Calculated minimum direct gap, electron affinity and ionisation energy of 6 films with (100) faces. Method PBEsol, program PySCF. Prior structure relaxation: PBE.

\begin{tabular}{lrrrrr}
\hline
crystal & crystal structure & film & minimum direct gap (eV) & electron affinity (eV) & ionisation energy (eV) \\
\hline
BaBrCl(100) & P4/nmm & 7.4 Å & 4.6 & 2.710 & 7.3 \\
In2AsP(100) & Pmn2\_1 & 4.3 Å & 1.7 & 3.567 & 5.2 \\
Al3SbAs2(100) & I-4m2 & 8.3 Å & 1.2 & 4.141 & 4.9 \\
AlGa2SbP2(100) & I-4m2 & 4.1 Å & 0.9 & 3.947 & 4.8 \\
In3SbAsP(100) & – & 9 Å, As at the surface & 0.5 & 4.198 & 4.7 \\
In6BiSb2AsP2(100) & – & 9 Å, Bi at the surface & 0.2 & 4.064 & 4.2 \\
\hline
\end{tabular}

The order by minimum direct gap matches the order by ionisation energy exactly. Averaged over the 3 crystals that contain indium, minimum direct gap is 0.8 eV. The remaining crystals average 2.2 eV.